The table below lists the densities of states near the Fermi level of 17 crystals that contain titanium, calculated with r2SCAN+rVV10 in VASP. Before these calculations, all structures had been relaxed with PBE. Unlike the other columns, the mean atomic mass requires no calculation, as it is fixed by the formula.

\begin{tabular}{lrrr}
\hline
crystal & structure & DOS within 0.2 eV of the Fermi level (states/eV per atom) & mean atomic mass (u) \\
\hline
TiNbSi4 & F222 & 0.247 & 42.2 \\
ZrHfTi2Si4 & Pm & 0.264 & 59.7 \\
HfTi3Si4 & Pm & 0.268 & 54.3 \\
TiTaC2 & R-3m & 0.277 & 63.2 \\
SrTiBePb2 & P4/nmm & 0.311 & 111.8 \\
TiAlAs & Fdd2 & 0.323 & 49.9 \\
TiAl2 & Cmmm & 0.406 & 33.9 \\
LaTiO3 & cubic perovskite & 0.418 & 47.0 \\
ZrTi4N5 & I4/m & 0.422 & 35.3 \\
Ti2N & I4\_1/amd & 0.431 & 36.6 \\
ZrTi2TaSi4 & Pm & 0.432 & 60.0 \\
Ti2N & rutile & 0.456 & 36.6 \\
TiNbGe2 & Cmmm & 0.463 & 71.5 \\
Ti2Si & R-3m & 0.483 & 41.3 \\
ZrTi2MoSi4 & Pm & 0.508 & 49.4 \\
TiNbO4 & Cmmm & 0.574 & 34.1 \\
TiVGe2 & Cmmm & 0.643 & 61.0 \\
\hline
\end{tabular}

TiVGe2 tops the table for density of states near the Fermi level with 0.643 states/eV per atom, while TiNbSi4 comes last with 0.247 states/eV per atom. Sorting by density of states near the Fermi level does not bring the mean atomic mass into any recognisable order. For Ti2N (rutile), the density of states near the Fermi level is 0.456 states/eV per atom and the mean atomic mass 36.6 u. For TiNbGe2, the figures are 0.463 states/eV per atom and 71.5 u, so a similar density of states near the Fermi level comes with a clearly different mean atomic mass.